# Maximum shift of a host atom, outward shift of the neighbours and defect formation energy for a set of magnesium vacancies in crystals that contain oxygen

For 19 magnesium vacancies in crystals that contain oxygen, the table gives maximum shift of a host atom, outward shift of the neighbours and defect formation energy as calculated with PBEsol in Quantum ESPRESSO 7.5.

| crystal | crystal structure | defect | max. shift of a host atom (Å) | mean outward shift of neighbours (Å) | defect formation energy (eV) |
|---|---|---|---|---|---|
| MgSiO3 | C2/m | Mg vacancy, cell of 29 atoms | 0.22 | 0.015 | 7.766 |
| MgSb2O6 | P4_2/mnm | Mg vacancy, cell of 35 atoms | 0.07 | 0.041 | 9.942 |
| Mg6SO5 | P2/m | Mg vacancy (site 2 of 4), cell of 23 atoms | 0.47 | 0.051 | 5.824 |
| Mg2Pd3O8 | P6_3mc | Mg vacancy (6-fold site), cell of 25 atoms | 1.16 | 0.059 | 7.500 |
| MgZnSi2O6 | R3 | Mg vacancy, cell of 39 atoms | 0.24 | 0.064 | 8.649 |
| Mg2SiGeO6 | R3 | Mg vacancy (site 1 of 2), cell of 39 atoms | 0.13 | 0.077 | 8.684 |
| MgTi2O4 | spinel | Mg vacancy, cell of 27 atoms | 0.10 | 0.103 | 1.539 |
| Mg3ZnO4 | Pm-3m | Mg vacancy, cell of 31 atoms | 0.13 | 0.112 | 7.552 |
| MgGa2O4 | spinel | Mg vacancy, cell of 27 atoms | 0.12 | 0.116 | 8.920 |
| MgZn3O4 | Pm-3m | Mg vacancy, cell of 31 atoms | 0.12 | 0.118 | 7.099 |
| Mg2Ti3O8 | P6_3mc | Mg vacancy (6-fold site), cell of 25 atoms | 0.17 | 0.123 | 9.531 |
| MgCO3 | R-3c | Mg vacancy, cell of 39 atoms | 0.14 | 0.128 | 9.183 |
| MgZn4O5 | R-3m | Mg vacancy, cell of 39 atoms | 0.15 | 0.143 | 6.918 |
| MgRh2O4 | spinel | Mg vacancy, cell of 27 atoms | 0.16 | 0.161 | 4.598 |
| Mg2ZnCdO4 | P4/mmm | Mg vacancy, cell of 31 atoms | 0.18 | 0.174 | 5.652 |
| Mg3Al2O6 | R3m | Mg vacancy (site 2 of 3), cell of 43 atoms | 0.22 | 0.193 | 8.476 |
| MgZn2O3 | R3 | Mg vacancy (site 1 of 2), cell of 23 atoms | 0.22 | 0.201 | 8.222 |
| MgZnO2 | P3m1 | Mg vacancy (site 3 of 3), cell of 35 atoms | 0.30 | 0.240 | 8.453 |
| MgZn2CdO4 | Pm | Mg vacancy, cell of 31 atoms | 0.96 | 0.440 | 7.903 |

The maximum shift of a host atom does not follow the outward shift of the neighbours in any clear way here. The maximum shift of a host atom ranges from 0.07 Å for the Mg vacancy in MgSb2O6 to 1.16 Å for the Mg vacancy in Mg2Pd3O8.